Listed below are 12 crystals of space group R-3m together with their minimum direct gaps. The values come from PBEsol calculations performed in CP2K. The geometries were taken from an earlier relaxation performed with PBE. The mean atomic mass given in the table is derived from the composition alone.

```
crystal   minimum direct gap (eV)  mean atomic mass (u)
ZrHfO4                        3.7                  55.6
AlAgO2                        2.8                  41.7
MgZnO2                        2.6                  30.4
Sc3In2N5                      1.8                  43.5
Hf5SnN8                       1.6                  80.2
Sc4InN5                       1.4                  36.5
Sc4GaN5                       1.3                  32.0
Sc5Al2N7                      1.2                  26.9
Zr5SnN8                       1.2                  49.1
Ti5SnN8                       0.8                  33.6
ZrRuN2                        0.6                  55.1
Rb2O                          0.5                  62.3
```

Of all entries, ZrHfO4 shows the largest minimum direct gap (3.7 eV). At the other end stands Rb2O, with 0.5 eV. No clear relation between the minimum direct gap and the mean atomic mass is apparent in this table. The series Ti5SnN8 0.8 eV, Zr5SnN8 1.2 eV, Hf5SnN8 1.6 eV shows the minimum direct gap increasing steadily as one element moves down its group. Splitting the table by whether the crystals contain oxygen gives mean minimum direct gaps of 2.4 eV for those 4 and 1.2 eV for the rest.